For 11 point defects in crystals that contain lanthanum, we collect here the density of states near the Fermi level and defect formation energy as obtained from PBEsol calculations carried out in VASP 6.6.1.

```
crystal     crystal structure                                                                     defect  DOS within 0.4 eV of the Fermi level (states/eV per atom)  defect formation energy (eV)
La2TiMoN4               P-6m2                                               Mo vacancy, cell of 31 atoms                                                      0.362                           5.4
LaIrSi3                  I4mm                                        Ir-on-La antisite, cell of 25 atoms                                                      0.316                           4.4
LaCuSb2                P4/nmm                                               La vacancy, cell of 31 atoms                                                      0.373                           4.4
LaYCu2Sb4                P4mm                                               La vacancy, cell of 31 atoms                                                      0.359                           4.1
La3InN                  Pm-3m                                                N vacancy, cell of 39 atoms                                                      0.664                           3.8
La2ZnPtGe2              P-6m2                                               Pt vacancy, cell of 23 atoms                                                      0.665                           2.3
LaAl4Co                  Pmma                                Al vacancy (next to 2 Co), cell of 23 atoms                                                      0.397                           2.3
LaPd2Sb2               P4/nmm                          Sb-on-Pd antisite (4-fold site), cell of 30 atoms                                                      0.387                           2.3
LaYZn5Pd5                P3m1          Zn-on-Pd antisite (next to 3 La, 3 Pd and 6 Zn), cell of 36 atoms                                                      0.432                           0.8
La4Cu3Bi8               P-4m2                                 Cu vacancy (site 2 of 3), cell of 29 atoms                                                      0.449                           0.0
LaAu                     Cmcm  H interstitial, −0.5% biaxial strain in the (001) plane, cell of 25 atoms                                                      0.782                          -0.6
```

The highest defect formation energy in the table belongs to the Mo vacancy in La2TiMoN4 (5.4 eV), and the lowest to the H interstitial in LaAu (-0.6 eV). A higher defect formation energy generally goes along with a lower density of states near the Fermi level in this set. An example of an exception is provided by the N vacancy in La3InN and the Al vacancy in LaAl4Co. The defect formation energy is higher for the N vacancy in La3InN (3.8 eV) than for the Al vacancy in LaAl4Co (2.3 eV), but the density of states near the Fermi level is higher for the N vacancy in La3InN, at 0.664 states/eV per atom against 0.397 states/eV per atom.